**Point defects in crystals that contain silicon: distance to the site's neighbours, change in volume per atom and substitution energy**

The following table gathers 10 point defects in crystals that contain silicon, together with their distance to the site's neighbours, change in volume per atom and substitution energy as calculated at the PET-OMAD-S level in UPET 0.3.1.

```
crystal,crystal structure,defect,mean distance to neighbours (Å),change in volume (%),substitution energy (eV)
SiGe4C5,Cm,"Al-doped, cell of 30 atoms",1.990,0.16,-0.19
Si11Pb,P3m1,"B-doped, cell of 48 atoms",2.103,-1.92,0.49
SiSn,R3m,"B-doped, cell of 30 atoms",2.301,-2.80,0.87
Si,R-3m,"Ga-doped, −2.4% biaxial strain in the (111) plane, cell of 32 atoms",2.346,0.27,0.37
SiGe6Sn,P3m1,"Ga-doped, cell of 32 atoms",2.413,-1.67,-0.25
SiGe3,R-3m,"Al-doped, cell of 32 atoms",2.429,0.71,0.30
SiGe,Cm,"Sb-doped, −1% biaxial strain in the (10-10) plane, cell of 54 atoms",2.569,0.56,0.82
WSi2,I4/mmm,"Ta-doped, cell of 27 atoms",2.628,0.79,-0.11
MoSi2,I4/mmm,"Ga-doped, cell of 27 atoms",2.633,0.64,0.55
WMo3Si4Ge4,P4mm,"Ga-doped, cell of 24 atoms",2.666,0.65,0.54
```

- There is a general tendency in the table for the distance to the site's neighbours to increase as the change in volume per atom increases.
- Not every pair follows the trend. Compare Al-doped SiGe4C5 and B-doped SiSn: the change in volume per atom is 0.16 % for Al-doped SiGe4C5 and -2.80 % for B-doped SiSn, while the distance to the site's neighbours is 1.990 Å and 2.301 Å, so here the distance to the site's neighbours is smaller for the crystal whose change in volume per atom is larger.
- Of all the crystals here, Ga-doped WMo3Si4Ge4 has the largest distance to the site's neighbours (2.666 Å), while Al-doped SiGe4C5 has the smallest (1.990 Å).